For 9 elemental crystals I have put together the mean nearest-neighbour distance, shear modulus and Poisson's ratio below. None of these numbers are measured. They come from SCC-DFTB calculations run in DFTB+.

```
crystal        mean nearest-neighbour distance (Å)  shear modulus (GPa)  Poisson's ratio
Si (Cmcm)                                   2.3505                   50           0.2561
Si (C2/m)                                   2.3531                   56           0.2421
C (P4_32_12)                                1.5704                  516           0.0947
C (P6_3/mmc)                                1.5392                  568           0.1060
C (R-3)                                     1.5014                  556           0.1004
Si (P6_3/mmc)                               2.3635                   62           0.2391
C (Ia-3)                                    1.4713                  588           0.1020
Si (diamond)                                2.3640                   62           0.2383
Si (R-3)                                    2.3727                   62           0.2435
```

There is a tendency for a higher shear modulus to go with a smaller mean nearest-neighbour distance. It is a tendency, not a strict rule. The tendency does not hold for Si (diamond) and Si (Cmcm). Although Si (diamond) has a higher shear modulus (62 GPa against 50 GPa), its mean nearest-neighbour distance (2.3640 Å) is larger than that of Si (Cmcm) (2.3505 Å). The mean nearest-neighbour distance is largest for Si (R-3) (2.3727 Å) and smallest for C (Ia-3) (1.4713 Å).